### Summary of minimum direct gaps across crystals of three elements

For 8 crystals of three elements, the table lists minimum direct gaps. These are calculated values, obtained with PBE in GPAW 26.7.0 with local orbitals. The structures had already been relaxed with PBEsol before any of these calculations. I worked out the mean atomic mass from each formula, so it isn't a product of the calculations.

```
crystal   structure  mean atomic mass (u)  minimum direct gap (eV)
Si2CO6         C222                    18                     6.26
BeSiN2        I-42d                    16                     3.54
ZnBeS2        P-4m2                    35                     3.32
AlGa2P3        Imm2                    43                     2.05
MgZn2Te3       Imm2                    90                     1.59
AlGa2As3       Imm2                    65                     0.99
AlGa2Sb3       Imm2                    89                     0.55
Si14GeSn      P-42m                    37                     0.38
```

Si2CO6 has the largest minimum direct gap in the table, at 6.26 eV, and Si14GeSn the smallest, at 0.38 eV. If you compare two crystals, the one with the larger minimum direct gap usually has the lower mean atomic mass. There are exceptions, such as MgZn2Te3 compared with Si14GeSn. The minimum direct gap is larger for MgZn2Te3, at 1.59 eV rather than 0.38 eV, and yet the mean atomic mass is higher, at 90 u rather than 37 u. Going down the group in the series AlGa2P3 2.05 eV, AlGa2As3 0.99 eV, AlGa2Sb3 0.55 eV, the minimum direct gap falls at every step.